# Density of states near the Fermi level and maximum shift of a host atom of point defects in crystals that contain lanthanum

For this part of the report, 7 point defects in crystals that contain lanthanum were calculated with PBEsol in the unnamed code, and their density of states near the Fermi level and maximum shift of a host atom are given in the table.

```
crystal    crystal structure                                                                    defect  DOS within 0.4 eV of the Fermi level (states/eV per atom)  max. shift of a host atom (Å)
LaIr3                   R-3m                        Ir-on-La antisite (16-fold site), cell of 36 atoms                                                      0.958                          0.214
LaFeSi                P4/nmm                                              Fe vacancy, cell of 23 atoms                                                      0.903                          0.157
LaCoSi                P4/nmm                                       Co-on-Si antisite, cell of 24 atoms                                                      0.850                          0.093
La3Pt3Bi4              I-43d                                              Pt vacancy, cell of 39 atoms                                                      0.773                          0.103
La4InTe3              I4/mmm                                Te vacancy (site 1 of 2), cell of 31 atoms                                                      0.612                          0.060
LaCu7O12                Im-3                                Cu vacancy (6-fold site), cell of 39 atoms                                                      0.553                          0.166
LaMg7                 P4/mmm  Mg interstitial, +2% biaxial strain in the (001) plane, cell of 65 atoms                                                      0.524                          1.221
```

I looked for a link between density of states near the Fermi level and maximum shift of a host atom but found none that was clear in these data. Of all the crystals in the table, the Mg interstitial in LaMg7 had the largest maximum shift of a host atom (1.221 Å), and the Te vacancy in La4InTe3 had the smallest maximum shift of a host atom (0.060 Å).